Calculated maximum atomic spin moment and distance to the site's neighbours of point defects in crystals that contain gallium

We calculated the maximum atomic spin moment and distance to the site's neighbours of 6 point defects in crystals that contain gallium with PBEsol, using GPAW 26.7.0, and collected the results in the table below.

| crystal | crystal structure | defect | max. spin moment of an atom (μB) | mean distance to neighbours (Å) |
|---|---|---|---|---|
| AlGaTeS2 | Imm2 | Bi-doped, cell of 30 atoms | 0.28 | 2.704 |
| AlGaTe2 | – | Si-doped, sheet, cell of 36 atoms | 0.06 | 2.553 |
| Ga3Fe | P4_2/mnm | 25% Mn | 0.83 | 2.454 |
| MnGa4 | Im-3m | Zn-doped, cell of 30 atoms | 0.95 | 2.443 |
| GaCuSe2 | I-42d | Mn-doped, −1.6% biaxial strain in the (001) plane, cell of 32 atoms | 3.60 | 2.423 |
| Ga2FeS4 | – | Cu-doped, sheet, cell of 28 atoms | 2.93 | 2.419 |

The distance to the site's neighbours and the maximum atomic spin moment mostly move in opposite directions here. A crystal with a larger distance to the site's neighbours usually has a smaller maximum atomic spin moment. For Bi-doped AlGaTeS2 against Si-doped AlGaTe2 it works the other way: the larger distance to the site's neighbours belongs to Bi-doped AlGaTeS2 (2.704 Å against 2.553 Å), but the maximum atomic spin moment of Bi-doped AlGaTeS2 is larger (0.28 μB against 0.06 μB). Of all the crystals listed, Bi-doped AlGaTeS2 has the largest distance to the site's neighbours at 2.704 Å, while Cu-doped Ga2FeS4 has the smallest at 2.419 Å.